**Volume per atom, formation energy and density for a set of crystals that contain calcium**

The table lists the volume per atom, formation energy and density of 17 crystals that contain calcium, calculated with SevenNet-l3i5 in SevenNet. Unlike the other columns, the mean atomic mass follows from the chemical formula rather than from calculation.

| crystal | structure | volume per atom (Å³) | formation energy (eV/atom) | mean atomic mass (u) | density (g/cm³) |
|---|---|---|---|---|---|
| CaScPbBiO6 | F-43m | 14.4 | -1.907 | 59.72 | 6.9 |
| Ca5S4O | I4/mmm | 21.7 | -2.216 | 34.46 | 2.6 |
| KCaZrTaO6 | F-43m | 13.8 | -2.901 | 44.73 | 5.4 |
| BaCaInRuO6 | F-43m | 13.8 | -1.811 | 48.93 | 5.9 |
| Ca3MgO4 | Cmmm | 13.1 | -2.814 | 26.07 | 3.3 |
| SrCaTiNbO6 | Pmmm | 12.8 | -2.909 | 36.45 | 4.7 |
| Ca3P2O8 | R-3m | 11.8 | -2.866 | 23.86 | 3.4 |
| Ca4MnS5 | P-6m2 | 26.9 | -1.690 | 37.55 | 2.3 |
| KCaZrBiO6 | F-43m | 14.8 | -2.096 | 47.54 | 5.3 |
| BaSrCa2Nb4O12 | I4mm | 13.8 | -2.711 | 43.44 | 5.2 |
| CaLa2TiO6 | R-3 | 13.9 | -3.276 | 46.18 | 5.5 |
| CaMnTe2 | C2/m | 29.0 | -0.819 | 87.55 | 5.0 |
| CaRuTeO2 | P4/mmm | 18.3 | -0.847 | 60.15 | 5.5 |
| KCaZrNbO6 | F-43m | 13.9 | -2.776 | 35.93 | 4.3 |
| Ca4NbPS8 | C2/m | 22.6 | -1.238 | 38.62 | 2.8 |
| Ca2ZrTiO6 | Fm-3m | 13.0 | -3.067 | 31.52 | 4.0 |
| Ca2ZrSnO6 | Amm2 | 14.2 | -2.621 | 38.61 | 4.5 |

- Crystals with a larger volume per atom tend to have a higher formation energy.
- For CaLa2TiO6 and Ca3MgO4 the trend does not hold: CaLa2TiO6 has the larger volume per atom (13.9 Å³, 13.1 Å³ for Ca3MgO4), and its formation energy of -3.276 eV/atom is lower than the -2.814 eV/atom of Ca3MgO4.
- Ca2ZrSnO6 and BaCaInRuO6 also depart from the trend. Ca2ZrSnO6 has the larger volume per atom (14.2 Å³ against 13.8 Å³), but its formation energy is lower than that of BaCaInRuO6 (-2.621 eV/atom against -1.811 eV/atom).
- For BaCaInRuO6 and CaLa2TiO6, volume per atom agrees closely (13.8 Å³ against 13.9 Å³), but formation energy does not (-1.811 eV/atom against -3.276 eV/atom).